### Computed outward shift of the neighbours and maximum shift of a host atom for point defects in crystals that contain molybdenum

Using MACE, the outward shift of the neighbours and maximum shift of a host atom of 15 point defects in crystals that contain molybdenum were calculated with MACE-MPA-0. The results are tabulated below.

```
crystal   crystal structure                                                                  defect  mean outward shift of neighbours (Å)  max. shift of a host atom (Å)
WMo3C4                 Pmm2                              Mo vacancy (site 1 of 2), cell of 31 atoms                                 0.055                           0.09
WMoO6                  P4cc                                             W vacancy, cell of 31 atoms                                 0.032                           0.32
Re2MoO9                Cmmm                                     Mo-on-Re antisite, cell of 24 atoms                                 0.029                           0.04
Al5CuMo2             P4/mmm                     Al-on-Mo antisite (next to 12 Al), cell of 32 atoms                                 0.028                           0.20
MoSi2                P6_222                                     Mo-on-Si antisite, cell of 27 atoms                                 0.018                           0.07
W2MoS6                    –                 Mo-on-W antisite (site 1 of 2), sheet, cell of 27 atoms                                 0.001                           0.01
Mo                      bcc                                            Mo vacancy, cell of 31 atoms                                -0.010                           0.03
WMoN2                  P3m1                               W vacancy (site 2 of 2), cell of 31 atoms                                -0.011                           0.09
W3Mo5                  C2/m                      W vacancy (next to 5 Mo and 3 W), cell of 31 atoms                                -0.014                           0.04
WMo                    Cmme   Mo vacancy, −1.6% biaxial strain in the (001) plane, cell of 35 atoms                                -0.017                           0.03
TiAl6Mo                C2/m              Al vacancy (next to 8 Al, 3 Mo and 1 Ti), cell of 23 atoms                                -0.050                           0.19
MoP                 WC type  Mo vacancy, +2.4% biaxial strain in the (0001) plane, cell of 35 atoms                                -0.058                           0.07
MoSiC2               P6_3mc                     C vacancy (next to 1 Mo and 3 Si), cell of 31 atoms                                -0.099                           0.27
MoSi3C4                P3m1                                     Si-on-Mo antisite, cell of 32 atoms                                -0.124                           0.17
K2MoO4               spinel                                            Mo vacancy, cell of 27 atoms                                -0.524                           0.52
```

Within this set, the maximum shift of a host atom and the outward shift of the neighbours vary without a clear connection. The outward shift of the neighbours is largest for the Mo vacancy in WMo3C4 and smallest for the Mo vacancy in K2MoO4, with values of 0.055 Å and -0.524 Å respectively.